Here are the formation energy and transverse speed of sound for 10 crystals that contain selenium. All values were calculated with PET-OMat-S, using UPET.

| crystal | structure | formation energy (eV/atom) | transverse speed of sound (km/s) |
|---|---|---|---|
| MgCdSe2 | Pmc2_1 | −0.938 | 1.9 |
| Li4Se3S | P3m1 | −0.907 | 2.1 |
| Rb2Pt3Se2S2 | Fmm2 | −0.692 | 0.8 |
| Zn2TeSe | I-42d | −0.581 | 2.1 |
| ZnHgSe2 | P3m1 | −0.420 | 1.7 |
| FeSeS | P2_12_12 | −0.405 | 4.1 |
| FeCo8Se3S5 | I4mm | −0.334 | 2.7 |
| Ga2SiSe | I-42d | −0.250 | 2.8 |
| ZnWSe4 | Pnc2 | −0.176 | 1.9 |
| Hg5Te3Se2 | Imm2 | −0.170 | 1.4 |

FeSeS has the highest transverse speed of sound in the table, 4.1 km/s, and Rb2Pt3Se2S2 the lowest, 0.8 km/s. Knowing the formation energy of one of these crystals doesn't tell you much about its transverse speed of sound.